Calculated values of the layer spacing, mean nearest-neighbour distance, energy above the bulk and band gap are reported for 15 sheets that contain tin. CP2K was used throughout, with rev-vdW-DF2 as the method.

| crystal | form | layer spacing (Å) | mean nearest-neighbour distance (Å) | energy above the bulk (J/m²) | band gap (eV) |
|---|---|---|---|---|---|
| TiSnS4 | 2 layers | 5.6988 | 2.474 | 0.4 | 0.00 |
| TaSnSe2S2 | 2 layers | 5.9372 | 2.534 | 0.4 | 0.00 |
| ZrSnS4 | 4 layers | 5.7546 | 2.583 | 0.4 | 0.00 |
| TaSnS4 | 2 layers | 5.6881 | 2.485 | 0.4 | 0.00 |
| HfSnSe2S2 | 2 layers | 6.0744 | 2.601 | 0.3 | 0.00 |
| SnTeS | 3 layers | 6.1879 | 2.790 | 0.4 | 0.00 |
| ZrSnSe2S2 | 2 layers | 6.0801 | 2.637 | 0.3 | 0.00 |
| GeSn2Se6 | 2 layers | 6.0691 | 2.662 | 0.3 | 0.31 |
| SnSb2Te4 | 2 layers | 14.0623 | 3.110 | 0.4 | 0.38 |
| Nb2Sn3S10 | 2 layers | 5.6938 | 2.487 | 0.4 | 0.39 |
| SnBiSbTe4 | 2 layers | 14.0986 | 3.134 | 0.4 | 0.46 |
| PtSnSe3S | 2 layers | 5.8264 | 2.528 | 0.4 | 0.56 |
| Sn2Se3S | 2 layers | 6.0072 | 2.704 | 0.3 | 0.61 |
| GeSnS4 | 3 layers | 5.4422 | 2.296 | 0.4 | 0.86 |
| Sn2SeS3 | 2 layers | 5.8699 | 2.643 | 0.3 | 0.87 |

No clear relation between the energy above the bulk and the band gap is apparent in this table.